### Computed values: lattice parameter c and volume per atom of crystals of space group P6_3/mmc that contain oxygen

This table holds calculated lattice parameter c and volume per atom for 6 crystals of space group P6_3/mmc that contain oxygen. The method was optB88-vdW, run in CP2K. One column is different: the mean atomic mass is taken from the formula, not from the calculations.

| crystal | c (Å) | mean atomic mass (u) | volume per atom (Å³) |
|---|---|---|---|
| AlCuO2 | 11.4638 | 30.63 | 10.2 |
| AlAuO2 | 12.3683 | 63.99 | 11.4 |
| WO2 | 9.8944 | 71.95 | 11.4 |
| GaInO3 | 12.2136 | 46.51 | 12.1 |
| PbTiO3 | 13.9076 | 60.61 | 13.0 |
| BaTiO3 | 14.0694 | 46.64 | 13.6 |

Compare the volume per atom with the lattice parameter c. In most cases the crystal whose volume per atom is larger also has the larger lattice parameter c. Compare WO2 and AlCuO2. WO2 has the larger volume per atom, 11.4 Å³ against 10.2 Å³. But its lattice parameter c, 9.8944 Å, is smaller than the 11.4638 Å of AlCuO2. BaTiO3 has the largest lattice parameter c in the table, at 14.0694 Å. WO2 has the smallest lattice parameter c, at 9.8944 Å.